## Density of states near the Fermi level, change in volume per atom and distance to the site's neighbours of point defects in crystals that contain magnesium

What follows is a table of density of states near the Fermi level, change in volume per atom and distance to the site's neighbours for 8 point defects in crystals that contain magnesium, computed with PBE in SIESTA.

| crystal | crystal structure | defect | DOS within 0.4 eV of the Fermi level (states/eV per atom) | change in volume (%) | mean distance to neighbours (Å) |
|---|---|---|---|---|---|
| Sr4LiMg | I422 | Cu-doped, cell of 24 atoms | 0.98 | -2.524 | 3.5028 |
| LiMg2 | P-3m1 | Ag-doped, cell of 24 atoms | 0.44 | -2.665 | 3.1071 |
| MgScGe2 | Amm2 | 25% Na | 0.43 | 2.871 | 2.9964 |
| Mg | hcp | 6.25% Ag | 0.39 | -2.939 | 3.1056 |
| MgNi2O4 | I4_1/a | 12.5% Mn | 0.38 | 0.583 | 1.9235 |
| Y2MgGe2 | P4/mbm | 25% Si | 0.32 | -0.993 | 2.4955 |
| MgZn2 | P6_3/mmc | 8.33% Li | 0.25 | -0.485 | 3.0523 |
| BaMg4Si3 | P4/mmm | 8.33% Ge | 0.17 | 0.353 | 2.5221 |

The density of states near the Fermi level is highest for Cu-doped Sr4LiMg (0.98 states/eV per atom) and lowest for BaMg4Si3 with 8.33% Ge (0.17 states/eV per atom). There is a tendency for a larger distance to the site's neighbours to go with a higher density of states near the Fermi level. It is a tendency, not a strict rule. The tendency does not hold for MgZn2 with 8.33% Li and MgNi2O4 with 12.5% Mn. Although MgZn2 with 8.33% Li has a larger distance to the site's neighbours (3.0523 Å against 1.9235 Å), its density of states near the Fermi level (0.25 states/eV per atom) is lower than that of MgNi2O4 with 12.5% Mn (0.38 states/eV per atom).